# Table of maximum gap near the Fermi level, distance to the site's neighbours and change in volume per atom for lanthanum-doped crystals that contain oxygen

We calculate the maximum gap near the Fermi level, distance to the site's neighbours and change in volume per atom of 11 lanthanum-doped crystals that contain oxygen. We use PBEsol and run the calculations in VASP 6.6.1. The table below shows the results.

```
crystal	crystal structure	defect	max. gap near the Fermi level (eV)	mean distance to neighbours (Å)	change in volume (%)
MgCd3O4	Amm2	La-doped, cell of 32 atoms	0.41	2.2824	3.47
MgZn3O4	Amm2	La-doped, cell of 32 atoms	1.17	2.2652	4.25
Na2CaOF2	P4/mmm	La-doped, +1% biaxial strain in the (001) plane, cell of 24 atoms	1.86	2.3550	1.79
Ba2SrTi3O9	Amm2	La-doped, cell of 30 atoms	2.02	2.7283	-1.92
SrTiO3	cubic perovskite	La-doped, cell of 40 atoms	2.03	2.7073	0.11
HfSnO4	Pmn2_1	La-doped, cell of 24 atoms	2.17	2.3306	5.48
ScBiO3	R3c	La-doped, cell of 30 atoms	2.70	2.3715	4.50
Ba2CaWO6	I4/m	La-doped, cell of 30 atoms	2.98	2.8998	-1.07
CaH2CClO3	C2/m	La-doped, cell of 32 atoms	3.15	2.4904	2.31
ZrHf2TiO8	I-4	La-doped, cell of 48 atoms	3.41	2.3391	2.45
Sc2AlGaO6	R3	La-doped, cell of 40 atoms	4.38	2.4049	1.55
```

As a rule, a larger change in volume per atom comes with a smaller distance to the site's neighbours. The rule is a tendency, not a law. An exception is La-doped HfSnO4 against La-doped MgZn3O4: La-doped HfSnO4 has the larger change in volume per atom of the two (5.48 % against 4.25 %), yet its distance to the site's neighbours of 2.3306 Å is larger than that of La-doped MgZn3O4 (2.2652 Å). The distance to the site's neighbours ranges from 2.2652 Å for La-doped MgZn3O4 to 2.8998 Å for La-doped Ba2CaWO6.